**Computed surface energy and mean nearest-neighbour distance of films with (0001) faces**

This table lists the surface energy and mean nearest-neighbour distance of 7 films with (0001) faces. All values were calculated with MEAM in LAMMPS 22 Jul 2025.

| crystal | crystal structure | film | surface energy (J/m²) | mean nearest-neighbour distance (Å) |
|---|---|---|---|---|
| Co(0001) | P6_3/mmc | 6.0 Å | 2.1 | 2.457 |
| Ni(0001) | hcp | 10.0 Å | 1.5 | 2.473 |
| Rh(0001) | hcp | 13.2 Å | 2.5 | 2.682 |
| Ti(0001) | P6/mmm | 13.2 Å | 2.2 | 2.741 |
| Ag(0001) | R-3m | 14.0 Å | 0.8 | 2.851 |
| Li(0001) | hcp | 5.0 Å | 0.4 | 2.934 |
| Pb(0001) | hcp | 17.9 Å | 0.4 | 3.443 |

Pb(0001) has the largest mean nearest-neighbour distance in the table, at 3.443 Å. Co(0001) has the smallest mean nearest-neighbour distance, at 2.457 Å. Crystals with a larger mean nearest-neighbour distance tend to have a lower surface energy. Take Rh(0001) and Co(0001). The mean nearest-neighbour distance of Rh(0001) is larger, 2.682 Å against 2.457 Å. But its surface energy is higher, 2.5 J/m² against 2.1 J/m².